The table lists the volume per atom, degree of spin polarisation near the Fermi level and density of 10 crystals that contain phosphorus, calculated with LDA in CP2K.

```
crystal  structure  volume per atom (Å³)  degree of spin polarisation (%)  density (g/cm³)
KTiPI          R3m                 24.98                               82            4.069
KTiPBr         R3m                 22.50                               78            3.651
CsMn2P2     I4/mmm                 19.84                               66            5.100
RbMnP       P4/nmm                 25.25                               47            3.757
CaCo2P2     I4/mmm                 13.30                               25            5.492
Cr3GaP       Pm-3m                 14.72                               15            5.793
CrPSe3        C2/m                 20.67                                6            5.141
MnNi2P     Heusler                 10.67                                5            7.911
MnMoP2       P-3m1                 12.88                                4            6.862
CrPTe3        C2/m                 25.90                                1            5.972
```

Where the density is higher, the degree of spin polarisation near the Fermi level is mostly lower. An exception is MnNi2P. With a higher density than CrPTe3 (7.911 g/cm³ and 5.972 g/cm³), it has the higher degree of spin polarisation near the Fermi level (5 % and 1 %).

Measured volumes are usually slightly larger than those from LDA, so the calculated densities are slightly too high.